Crystals of space group P4_32_12: computed density and volume per atom

We calculated the density and volume per atom of 8 crystals of space group P4_32_12. The method was PBEsol, and the program was GPAW 26.7.0. The results are in the table. We did not calculate the mean atomic mass. We read it off the chemical formula.

| crystal | density (g/cm³) | mean atomic mass (u) | volume per atom (Å³) |
|---|---|---|---|
| SiO2 | 2.3 | 20.03 | 14.561 |
| GeO2 | 3.9 | 34.88 | 14.746 |
| HgP2 | 6.4 | 87.51 | 22.767 |
| Ba3Si2 | 4.8 | 93.63 | 32.421 |
| Ba3Ge2 | 5.6 | 111.45 | 33.232 |
| Sn | 6.7 | 118.71 | 29.544 |
| Ba3Sn2 | 5.6 | 129.88 | 38.303 |
| Ba3Pb2 | 6.9 | 165.28 | 39.686 |

We saw a tendency in the table. Where the density was higher, the mean atomic mass was mostly higher too. The tendency failed for HgP2 and Ba3Ge2. HgP2 had a higher density (6.4 g/cm³ against 5.6 g/cm³). But its mean atomic mass of 87.51 u was lower than the 111.45 u of Ba3Ge2. Ba3Ge2 had heavier atoms than HgP2 but a lower density. The reason was space. The volume per atom was 33.232 Å³ for Ba3Ge2 and 22.767 Å³ for HgP2. Dividing mass by this volume put Ba3Ge2 behind.